**Crystals of space group Ama2: density, lattice parameter b and mean nearest-neighbour distance**

Listed below are 6 crystals of space group Ama2. For each, the density, lattice parameter b and mean nearest-neighbour distance were obtained by calculation with PET-MAD-S 1.6+D3(BJ) in UPET.

| crystal | density (g/cm³) | b (Å) | mean nearest-neighbour distance (Å) |
|---|---|---|---|
| MgAg2SnTe4 | 5.47 | 9.15 | 2.7590 |
| MgAg2GeTe4 | 5.45 | 9.03 | 2.6617 |
| GaInHgTe4 | 6.35 | 8.68 | 2.6973 |
| CrO3 | 2.99 | 8.25 | 1.6066 |
| MgAg2GeS4 | 4.16 | 8.10 | 2.3185 |
| Ga2HgS4 | 4.94 | 7.73 | 2.3049 |

A larger mean nearest-neighbour distance goes, as a rule, with a higher density. An exception is MgAg2SnTe4 compared with GaInHgTe4. Although MgAg2SnTe4 has the larger mean nearest-neighbour distance, 2.7590 Å against 2.6973 Å, its density of 5.47 g/cm³ is lower than the 6.35 g/cm³ of GaInHgTe4. The largest mean nearest-neighbour distance in the table belongs to MgAg2SnTe4, with 2.7590 Å, and the smallest to CrO3, with 1.6066 Å.